The values of maximum shift of a host atom and outward shift of the neighbours in this table are calculated, not measured. They come from PET-OMAD-S runs in UPET for 8 point defects in crystals that contain silver.

| crystal | crystal structure | defect | max. shift of a host atom (Å) | mean outward shift of neighbours (Å) |
|---|---|---|---|---|
| CdAg3 | P6_3/mmc | Ag-on-Cd antisite, cell of 24 atoms | 0.0 | -0.01 |
| ScAgGe | P-62m | Ag-on-Ge antisite (next to 3 Ag and 6 Sc), cell of 27 atoms | 0.1 | 0.04 |
| Ti2Ag | I4/mmm | Ag vacancy, cell of 26 atoms | 0.0 | -0.02 |
| CaHfAg2Sn4 | P4/mmm | Ca-on-Sn antisite, cell of 32 atoms | 0.2 | 0.04 |
| Ca3Ag3SbAs2 | P-62m | Ag-on-As antisite, cell of 27 atoms | 0.1 | 0.05 |
| CdAg | CsCl type | Cd-on-Ag antisite, cell of 32 atoms | 0.0 | 0.04 |
| LiAg2 | P2/m | Ag vacancy (next to 10 Ag and 2 Li), cell of 23 atoms | 0.1 | -0.04 |
| In2Ag9Sn | Cmmm | In vacancy, cell of 23 atoms | 0.1 | -0.05 |

Of all entries, the Ag-on-As antisite in Ca3Ag3SbAs2 shows the largest outward shift of the neighbours (0.05 Å). The smallest outward shift of the neighbours belongs to the In vacancy in In2Ag9Sn (-0.05 Å). No clear link between outward shift of the neighbours and maximum shift of a host atom appears here.